## Crystals that contain vanadium and their volume per atom and density

Below are 13 crystals that contain vanadium with their volume per atom and density. The values come from calculations with PBE, run in the unnamed code. Note on the mean atomic mass: it is taken from the formula. It was not calculated.

| crystal | volume per atom (Å³) | density (g/cm³) | mean atomic mass (u) |
|---|---|---|---|
| V3AlN4 (I4/mmm) | 8.8 | 5.59 | 29.48 |
| V2F (cubic Laves) | 14.2 | 4.71 | 40.29 |
| Zr2VP2O (P4/mmm) | 16.9 | 5.11 | 51.89 |
| V2AlC (P6_3/mmc) | 12.0 | 4.87 | 35.22 |
| CsV (Fd-3m) | 39.2 | 3.89 | 91.93 |
| V2GeO2 (P-3m1) | 13.9 | 4.95 | 41.30 |
| CsVCoN3 (P4mm) | 17.1 | 4.60 | 47.47 |
| V3MoS8 (R-3m) | 19.9 | 3.52 | 42.10 |
| VSi2 (P4/nmm) | 13.9 | 4.27 | 35.70 |
| VSn (R-3m) | 18.3 | 7.71 | 84.83 |
| VSi (P4/mmm) | 12.8 | 5.11 | 39.51 |
| VBe3 (Cu3Au type) | 9.5 | 3.40 | 19.49 |
| VSi (CsCl type) | 13.1 | 5.00 | 39.51 |

The volume per atom is largest for CsV (39.2 Å³) and smallest for V3AlN4 (8.8 Å³). Crystals with a higher mean atomic mass mostly have a larger volume per atom. Zr2VP2O is an exception. Its mean atomic mass is higher than that of V3MoS8 (51.89 u against 42.10 u). But its volume per atom is smaller: 16.9 Å³ against 19.9 Å³.